# Table of density and longitudinal speed of sound for crystals that contain hafnium

I ran r2SCAN calculations in VASP for 6 crystals that contain hafnium. The table gives their density and longitudinal speed of sound.

```
crystal,structure,density (g/cm³),longitudinal speed of sound (km/s)
HfTaIr6,Fm-3m,20.82,5.3
HfIr,P4/mmm,17.90,4.2
HfO2,Pca2_1,10.61,6.1
Hf2SN2,P-3m1,9.81,5.6
HfCr3N4,Pm-3m,8.19,7.9
Zr3HfO8,I-42m,7.16,6.3
```

Density and longitudinal speed of sound mostly move in opposite directions. Where the density is higher, the longitudinal speed of sound is usually lower. Compare HfTaIr6 with HfIr. HfTaIr6 has the higher density of the two, 20.82 g/cm³ against 17.90 g/cm³. Its longitudinal speed of sound is still higher, 5.3 km/s against 4.2 km/s.